Crystals that contain germanium: volume per atom, elastic constant C12 and entropy at 298 K

Using UPET 0.3.1 with PET-OMAD-S, we calculated the volume per atom, elastic constant C12 and entropy at 298 K of 14 crystals that contain germanium. Here are the numbers.

| crystal | volume per atom (Å³) | C12 (GPa) | entropy at 298 K (J/(K·mol of atoms)) |
|---|---|---|---|
| YRu2Ge2 (I4/mmm) | 17.3 | 89.0 | 32.5 |
| Ni3Ge (Cu3Au type) | 10.9 | 160.9 | 28.9 |
| SrGe2 (CdI2 type) | 24.7 | 29.5 | 39.3 |
| ZrHfGe2 (P4/mmm) | 19.5 | 132.2 | 32.8 |
| HfGeTe (P4/nmm) | 20.8 | 76.5 | 37.5 |
| TiPdGe (half-Heusler) | 17.0 | 118.4 | 30.3 |
| LiCo2Ge (Heusler) | 10.5 | 117.6 | 22.8 |
| CaGe2 (CdI2 type) | 22.5 | 38.7 | 37.0 |
| LiGaGe (half-Heusler) | 17.5 | 32.7 | 30.0 |
| BaGaGeH (P3m1) | 20.6 | 28.2 | 31.8 |
| Ge2C (I4_1/amd) | 15.1 | 74.4 | 22.7 |
| LiTlGe (half-Heusler) | 22.0 | 31.1 | 39.6 |
| ZnGeN2 (R3m) | 11.5 | 111.5 | 18.3 |
| ZnGeO3 (R-3) | 9.9 | 155.4 | 18.0 |

The elastic constant C12 and the volume per atom mostly move in opposite directions here. A crystal with a higher elastic constant C12 usually has a smaller volume per atom. For ZrHfGe2 against Ge2C it works the other way: the higher elastic constant C12 belongs to ZrHfGe2 (132.2 GPa against 74.4 GPa), but the volume per atom of ZrHfGe2 is larger (19.5 Å³ against 15.1 Å³). TiPdGe and LiCo2Ge have nearly the same elastic constant C12 (118.4 GPa and 117.6 GPa), but clearly different volumes per atom: 17.0 Å³ for TiPdGe and 10.5 Å³ for LiCo2Ge.